### Calculated mean nearest-neighbour distance and effective electron mass of crystals of space group P3m1 that contain iodine

The table below gives the mean nearest-neighbour distance and effective electron mass of 13 crystals of space group P3m1 that contain iodine. All values come from PBE+D3(BJ) calculations carried out in GPAW 26.7.0.

```
crystal,mean nearest-neighbour distance (Å),electron mass (mₑ)
MgZnAsI,2.557,0.06
MgCdPI,2.558,0.08
Zn2PI,2.407,0.18
LiAuIBr,2.694,0.20
Mg2IBr3,2.723,0.29
ZnPbI4,3.048,0.46
CdPbI4,3.120,0.51
HgPbI4,3.140,0.58
ZnPb2I6,3.114,0.58
CdPb2I6,3.160,0.60
ZrPI,2.692,0.67
HgPb2I6,3.173,0.78
NaSbI2Cl2,2.918,0.93
```

Among these crystals, HgPb2I6 has the largest mean nearest-neighbour distance, 3.173 Å, and Zn2PI the smallest, 2.407 Å. As a rule, though not without exception, the crystals with the larger mean nearest-neighbour distance also show the larger effective electron mass. ZnPbI4 and ZrPI depart from the trend. With a mean nearest-neighbour distance of 3.048 Å, ZnPbI4 exceeds ZrPI (2.692 Å), yet the effective electron mass of ZnPbI4, 0.46 mₑ, is smaller than that of ZrPI, 0.67 mₑ.